The table lists the density of states near the Fermi level and density of 9 crystals of space group Pmm2, calculated with PBE in VASP 6.6.1.

```
crystal      DOS within 0.2 eV of the Fermi level (states/eV per atom)  density (g/cm³)
AlCuAg2                                                           0.32            8.112
In3Ag3Sb2                                                         0.41            7.150
Zn3Ni3Pb2                                                         0.57            9.476
Zr2TiTaSi4                                                        0.54            6.519
Zn3Cd                                                             0.27            7.424
Al2In2Sb3N                                                        0.22            5.192
ZrTa3Si4                                                          0.47            9.322
HfTi3Si2Ge2                                                       0.52            6.675
BaCaAu2Si2                                                        0.58            6.864
```

Of all entries, Zn3Ni3Pb2 reaches the highest density with 9.476 g/cm³, while Al2In2Sb3N stays at 5.192 g/cm³, the lowest value listed. In this set, the density does not follow the density of states near the Fermi level in any clear way. The density of states near the Fermi level hardly separates Zn3Ni3Pb2 (0.57 states/eV per atom) from BaCaAu2Si2 (0.58 states/eV per atom). The density does, at 9.476 g/cm³ against 6.864 g/cm³.